# Maximum atomic spin moment and density of states near the Fermi level of point defects in crystals that contain cobalt

The following table collects calculated values of the maximum atomic spin moment and density of states near the Fermi level for 10 point defects in crystals that contain cobalt. Each value was obtained with r2SCAN, as implemented in the unnamed plane-wave code.

| crystal | crystal structure | defect | max. spin moment of an atom (μB) | DOS within 0.4 eV of the Fermi level (states/eV per atom) |
|---|---|---|---|---|
| TaCo2 | cubic Laves | Mo-doped, cell of 24 atoms | 1.57 | 0.993 |
| CoRu6Mo3 | P3m1 | 16.7% Cr | 2.34 | 0.925 |
| Co | fcc | middle pair of Pb dopants, cell of 27 atoms | 1.99 | 0.795 |
| BaCo2Ge2 | I4/mmm | 25% Zn | 1.32 | 0.584 |
| Co2Si | Pnma | Cu-doped, cell of 24 atoms | 1.15 | 0.572 |
| GaFeCo2 | Heusler | Cd-doped, cell of 32 atoms | 2.98 | 0.532 |
| FeCo2Ge | Heusler | 25% Ni | 3.13 | 0.439 |
| Al6CoRh3Ru2 | Pmmm | 16.7% Fe | 2.45 | 0.260 |
| Co2NiSi6 | P-3m1 | 25% Mn | 1.93 | 0.246 |
| CoPtO2 | R-3m | Au-doped, cell of 28 atoms | 0.79 | 0.219 |

In this table, the maximum atomic spin moment and the density of states near the Fermi level show no clear relation. The maximum atomic spin moment ranges from 0.79 μB for Au-doped CoPtO2 to 3.13 μB for FeCo2Ge with 25% Ni.